We have now calculated the mean nearest-neighbour distance, elastic constant C44 and transverse speed of sound for 6 crystals that contain beryllium, using MACE-MPA-0 in MACE, and the results are collected in the table. The mean atomic mass in the table follows from the formula alone, so no calculation was needed for it.

```
crystal     structure  mean atomic mass (u)  mean nearest-neighbour distance (Å)  C44 (GPa)  transverse speed of sound (km/s)
BeCuO2          I-42d                    26                               1.7366         75                              3.28
CrBeN2       P6_3/mmc                    22                               1.9182         70                              4.40
VBeN2        P6_3/mmc                    22                               1.9453         70                              4.37
BeHgS2            R3m                    68                               2.2302         23                              2.08
BeCdSn2As4      I-42m                    82                               2.4214         31                              2.04
BeHg2Te3         P3m1                   132                               2.6652         14                              1.49
```

On the whole, the elastic constant C44 goes down as the mean nearest-neighbour distance goes up, although some crystals may not fit the trend. The trend does not hold for BeCdSn2As4 compared with BeHgS2. With 2.4214 Å against 2.2302 Å, BeCdSn2As4 has the larger mean nearest-neighbour distance, but its elastic constant C44 of 31 GPa is higher than that of BeHgS2, which is 23 GPa.